### Volume per atom and band gap for a set of crystals that contain oxygen

Calculations with PBEsol in VASP 6.6.1 were performed for 8 crystals that contain oxygen, and the resulting volume per atom and band gap are collected in the table below. The values of the mean atomic mass follow directly from the chemical formula and are not calculated results.

```
crystal            volume per atom (Å³)  mean atomic mass (u)  band gap (eV)
W2TeO9 (P-3m1)                     13.7                 53.27            1.8
In2Cd3GeO8 (Cm)                    13.6                 54.82            0.3
LaNbSn2O6 (Fm-3m)                  15.6                 56.52            1.2
AlGaIn2O4 (P312)                   12.2                 48.79            0.0
CaCr2O4 (spinel)                   11.5                 29.72            0.8
CaCdO2 (P-3m1)                     15.7                 46.12            1.2
SrCa2CO (P3m1)                     24.6                 39.16            0.0
BaSrMnWO6 (R-3m)                   13.0                 55.97            0.0
```

The volume per atom and the band gap do not appear to be related in any clear way here. The volume per atom is nearly the same for W2TeO9 and In2Cd3GeO8, at 13.7 Å³ and 13.6 Å³. Their band gap, however, is 1.8 eV and 0.3 eV.